## Maximum zone-centre phonon frequency without LO shift, elastic constant C12, Young's modulus and longitudinal speed of sound for a set of crystals of space group R3c

The table below lists the maximum zone-centre phonon frequency without LO shift, elastic constant C12, Young's modulus and longitudinal speed of sound of 11 crystals of space group R3c, calculated with SevenNet-l3i5 in SevenNet 0.13.0.

<table>
<tr><th>crystal</th><th>max. phonon at Γ, no LO shift (cm⁻¹)</th><th>C12 (GPa)</th><th>Young's modulus (GPa)</th><th>longitudinal speed of sound (km/s)</th></tr>
<tr><td>Na3AsSe3</td><td>228.5</td><td>16.0</td><td>16.51</td><td>2.7</td></tr>
<tr><td>Au3AsSe3</td><td>236.4</td><td>19.7</td><td>25.97</td><td>2.1</td></tr>
<tr><td>RuBiO3</td><td>548.4</td><td>165.5</td><td>108.63</td><td>4.5</td></tr>
<tr><td>ZrZnO3</td><td>706.7</td><td>121.2</td><td>154.46</td><td>6.3</td></tr>
<tr><td>InFeO3</td><td>610.5</td><td>146.4</td><td>162.57</td><td>6.3</td></tr>
<tr><td>ScInO3</td><td>595.2</td><td>137.2</td><td>170.69</td><td>6.7</td></tr>
<tr><td>HfMnO3</td><td>722.5</td><td>137.7</td><td>183.42</td><td>5.9</td></tr>
<tr><td>HfZnO3</td><td>726.7</td><td>111.5</td><td>186.62</td><td>5.5</td></tr>
<tr><td>TiAlO3</td><td>642.6</td><td>183.5</td><td>212.30</td><td>8.7</td></tr>
<tr><td>AlInO3</td><td>668.5</td><td>144.8</td><td>233.11</td><td>7.0</td></tr>
<tr><td>ScAlO3</td><td>682.6</td><td>164.0</td><td>245.43</td><td>8.9</td></tr>
</table>

By and large, maximum zone-centre phonon frequency without LO shift increases along with Young's modulus across these crystals. Compare TiAlO3 with ZrZnO3. The Young's modulus of TiAlO3 is higher (212.30 GPa against 154.46 GPa), yet its maximum zone-centre phonon frequency without LO shift (642.6 cm⁻¹) is lower than that of ZrZnO3 (706.7 cm⁻¹).

Another departure from the trend involves AlInO3 and HfMnO3. Although the Young's modulus of AlInO3 is higher (233.11 GPa versus 183.42 GPa), its maximum zone-centre phonon frequency without LO shift of 668.5 cm⁻¹ is lower than the value of 722.5 cm⁻¹ for HfMnO3. Of all entries, HfZnO3 has the highest maximum zone-centre phonon frequency without LO shift at 726.7 cm⁻¹, while Na3AsSe3 has the lowest at 228.5 cm⁻¹.